Calculated mean nearest-neighbour distance and density of crystals that contain lithium

Calculations with PBEsol in VASP 6.6.1 provided the mean nearest-neighbour distance and density of 12 crystals that contain lithium, which are listed in the table below. The mean atomic mass in the table is not a calculated result but follows directly from the chemical formula.

| crystal | structure | mean nearest-neighbour distance (Å) | density (g/cm³) | mean atomic mass (u) |
|---|---|---|---|---|
| NaLi7F8 | Fm-3m | 2.02 | 2.689 | 14 |
| Li2S | Pn-3m | 2.25 | 1.086 | 15 |
| Li2HSCl | Imma | 1.96 | 1.476 | 16 |
| LiBS2 | R3m | 1.96 | 2.290 | 20 |
| LiMg7 | Im-3m | 3.05 | 1.679 | 22 |
| Li7HfO6 | R3 | 1.92 | 4.019 | 23 |
| Li5ReO6 | C2/m | 1.96 | 5.127 | 26 |
| SrLi2 | cubic Laves | 3.40 | 1.796 | 34 |
| NaLiLa2Ti4O12 | I4/mmm | 2.07 | 4.987 | 35 |
| LiNi8 | I4/mmm | 2.43 | 8.461 | 53 |
| LiGa2Ag | P2/m | 2.73 | 6.721 | 64 |
| Li2Tl2SnS4 | Ibam | 2.59 | 5.318 | 74 |

In general, a higher mean atomic mass goes with a higher density, although the trend is not strict. One counterexample is LiMg7, whose mean atomic mass of 22 u is higher than that of NaLi7F8 (14 u). Its density of 1.679 g/cm³ is nevertheless lower than the 2.689 g/cm³ found for NaLi7F8.

Density equals mean atomic mass over volume per atom, so the larger volume per atom of LiMg7, 21.9 Å³ against 8.6 Å³ for NaLi7F8, makes it the less dense crystal despite its heavier atoms. SrLi2 and Li7HfO6 form a further exception: the higher mean atomic mass belongs to SrLi2 (34 u compared with 23 u), yet its density is lower (1.796 g/cm³ compared with 4.019 g/cm³). Although its atoms are heavier, SrLi2 is the less dense of the two, because they take up more room: 31.3 Å³ per atom against 9.5 Å³ for Li7HfO6. With 8.461 g/cm³, the density of LiNi8 is the highest in the table. That of Li2S, 1.086 g/cm³, is the lowest.